**Calculated maximum atomic spin moment and band gap for crystals of four elements**

For 8 crystals of four elements we calculated the maximum atomic spin moment and band gap with PBEsol+U in SIESTA, and the table collects those values. One thing to keep in mind: the structures were relaxed beforehand with a different method, PBEsol. Keep in mind that the mean atomic mass comes from the formula, not from the calculations.

\begin{tabular}{lrrrr}
\hline
crystal & structure & max. spin moment of an atom (μB) & band gap (eV) & mean atomic mass (u) \\
\hline
Cu2SeSO8 & Amm2 & 0.743 & 0.30 & 30.51 \\
Ba2MnHgO4 & P4/mmm & 2.805 & 0.57 & 74.27 \\
Li2Mn3CoO8 & R3m & 3.034 & 0.49 & 26.12 \\
Cr2FeCoO6 & R3 & 4.152 & 0.00 & 31.48 \\
ScFeBi2O6 & R3 & 4.182 & 2.03 & 61.48 \\
MnZnCl2F2 & Cmmm & 4.574 & 1.90 & 38.20 \\
LiMnPO4 & Pnma & 4.673 & 3.32 & 22.41 \\
TaMn2AlO6 & Fm-3m & 4.761 & 1.30 & 41.38 \\
\hline
\end{tabular}

There's a tendency here. Where the band gap is larger, the maximum atomic spin moment is usually larger as well. Against the trend, Ba2MnHgO4 has a larger band gap than Cr2FeCoO6, 0.57 eV against 0.00 eV, and a maximum atomic spin moment that is smaller, 2.805 μB against 4.152 μB.